### Results for point defects in crystals that contain tungsten: defect formation energy and density of states near the Fermi level

Here are 12 point defects in crystals that contain tungsten. For each one we give the defect formation energy and density of states near the Fermi level, calculated with PBEsol in VASP.

```
crystal   crystal structure                                                           defect  defect formation energy (eV)  DOS within 0.4 eV of the Fermi level (states/eV per atom)
Nb2WCN2                P3m1                                N-on-C antisite, cell of 24 atoms                        −1.170                                                        0.1
ZrWC2                  R-3m                                 O interstitial, cell of 29 atoms                         1.817                                                        0.3
WSiGe                  I4mm                                 B interstitial, cell of 28 atoms                         3.326                                                        0.2
CuPt2W               P4/mmm                              Cu-on-Pt antisite, cell of 32 atoms                         0.885                                                        0.5
WMoC                   P3m1                                     Mo vacancy, cell of 26 atoms                         2.784                                                        0.5
Al5CuWMo             P4/mmm        W-on-Al antisite (next to 8 Al and 4 W), cell of 32 atoms                         1.516                                                        0.3
TaW3                  Fm-3m               W vacancy (next to 4 Ta and 4 W), cell of 31 atoms                         3.787                                                        0.5
WSi2                 I4/mmm                                 H interstitial, cell of 28 atoms                         1.444                                                        0.1
Ru6WMo                P-6m2                 W-on-Ru antisite (site 1 of 2), cell of 24 atoms                         0.438                                                        0.9
Nb3WC4                Pm-3m                               W-on-Nb antisite, cell of 32 atoms                         1.673                                                        0.4
W3MoB8                 P3m1                                     Mo vacancy, cell of 47 atoms                         3.147                                                        0.3
TiAl6W                 C2/m  W-on-Al antisite (next to 8 Al, 1 Ti and 3 W), cell of 24 atoms                         2.155                                                        0.5
```

The defect formation energy spans a range from −1.170 eV for the N-on-C antisite in Nb2WCN2 to 3.787 eV for the W vacancy in TaW3. There is no clear link between the defect formation energy and the density of states near the Fermi level here.

All defects here are neutral, and their energies refer to atoms exchanged with the pure elements.